The band gap, density, lattice parameter b and volume per atom of crystals of space group C2/m that contain selenium

This table covers 6 crystals of space group C2/m that contain selenium. For each, the band gap, density, lattice parameter b and volume per atom were computed with r2SCAN+D4. VASP 6.6.1 was used.

```
crystal  band gap (eV)  density (g/cm³)   b (Å)  volume per atom (Å³)
InSe              1.40              5.9  4.1043                 27.24
Se                0.00              5.8  3.7915                 22.53
As2Se3            0.79              5.3  3.7330                 24.25
Ga2Se5            1.41              5.1  3.7847                 25.03
GaSe              1.11              4.8  3.7728                 25.52
AlSe              1.56              3.3  3.7546                 26.58
```

The volume per atom ranges from 22.53 Å³ for Se to 27.24 Å³ for InSe. On the whole, the band gap is larger in crystals whose volume per atom is larger. The trend is not without exceptions. One exception is InSe compared with Ga2Se5: InSe has the larger volume per atom of the two (27.24 Å³ against 25.03 Å³), yet its band gap is smaller (1.40 eV against 1.41 eV). Consider AlSe 26.58 Å³, GaSe 25.52 Å³, InSe 27.24 Å³. One element is replaced by the next one down its group. The volume per atom does not change in one direction.